### Calculated degree of spin polarisation near the Fermi level and density of states near the Fermi level of crystals of three elements

Calculations with PBE in FLEUR give the degree of spin polarisation near the Fermi level and density of states near the Fermi level for the 9 crystals of three elements in the table below. Before these calculations, the structures were relaxed with a different method, PBEsol.

\begin{tabular}{lrrr}
\hline
crystal & structure & degree of spin polarisation (\%) & DOS within 0.2 eV of the Fermi level (states/eV per atom) \\
\hline
TmInAg2 & Heusler & 86.10 & 3.380 \\
ErYAg6 & R-3m & 80.83 & 2.438 \\
Co6NiCu & Pm & 72.41 & 1.099 \\
Co4PdPt5 & P4/m & 59.99 & 1.397 \\
SrFePt & Imma & 49.08 & 0.758 \\
AlNi6Cu & P4/mmm & 41.06 & 1.030 \\
Mn2FeNi3 & Pmmm & 37.75 & 1.195 \\
Mn2NiO3 & P-3m1 & 25.64 & 0.974 \\
CaRuO3 & cubic perovskite & 1.58 & 0.482 \\
\hline
\end{tabular}

The degree of spin polarisation near the Fermi level is highest for TmInAg2, at 86.10 %, and lowest for CaRuO3, at 1.58 %. On the whole, the degree of spin polarisation near the Fermi level is higher where the density of states near the Fermi level is higher, although this is a tendency and not a strict rule. One exception: Mn2FeNi3 has a higher density of states near the Fermi level than SrFePt (1.195 states/eV per atom against 0.758 states/eV per atom), while its degree of spin polarisation near the Fermi level is lower (37.75 % against 49.08 %).